Computed density of states near the Fermi level and maximum atomic spin moment for a set of point defects in crystals that contain iron

The table lists the density of states near the Fermi level and maximum atomic spin moment of 18 point defects in crystals that contain iron, calculated with LAK in VASP 6.6.1. The structures used here are those obtained by relaxation with PBEsol.

```
crystal,crystal structure,defect,DOS within 0.4 eV of the Fermi level (states/eV per atom),max. spin moment of an atom (μB)
FeCoNiPt,Pmmm,25% Al,0.38,3.2
FeNi,P4/mmm,25% Cu,0.49,2.9
AlFe3,Cu3Au type,"Fe-on-Al antisite, cell of 32 atoms",0.50,3.0
Fe5Ni3,C222,"20% Zn, +2% biaxial strain in the (001) plane",0.62,3.0
Fe,bcc,"Nb-doped, cell of 32 atoms",0.57,2.7
Fe3CoNi8,Pmmm,12.5% Al,0.52,3.2
Ba2TaFeO6,P4/mmm,16.7% N,0.09,3.4
LuFe2,cubic Laves,"Zn-doped, cell of 24 atoms",0.52,2.5
FeNi5Pt2,P4/mmm,20% Pd,0.73,3.3
TaFe2,cubic Laves,"Fe-on-Ta antisite, cell of 24 atoms",0.71,3.1
Fe3Ge,Cu3Au type,25% As,0.37,2.8
Fe5Co4Pt,P4/mmm,25% Ni,0.48,3.2
Fe7Co,Im-3m,14.3% Zn,0.32,2.8
MnFe3Ni2,P4/mmm,25% Cu,0.42,3.2
Ga2Fe6C,P4/mmm,25% Zn,0.59,2.8
Fe3Co4Ni5,Pm,20% Au,0.55,3.1
Fe3Co2Ni,P4/mmm,16.7% Pt,0.47,3.3
Fe2Co3Ni3,P4mm,25% Ru,0.59,3.1
```

Within this set, the density of states near the Fermi level does not follow the maximum atomic spin moment in any recognizable way. FeNi5Pt2 with 20% Pd shows the highest density of states near the Fermi level of the set, 0.73 states/eV per atom, and Ba2TaFeO6 with 16.7% N the lowest, 0.09 states/eV per atom.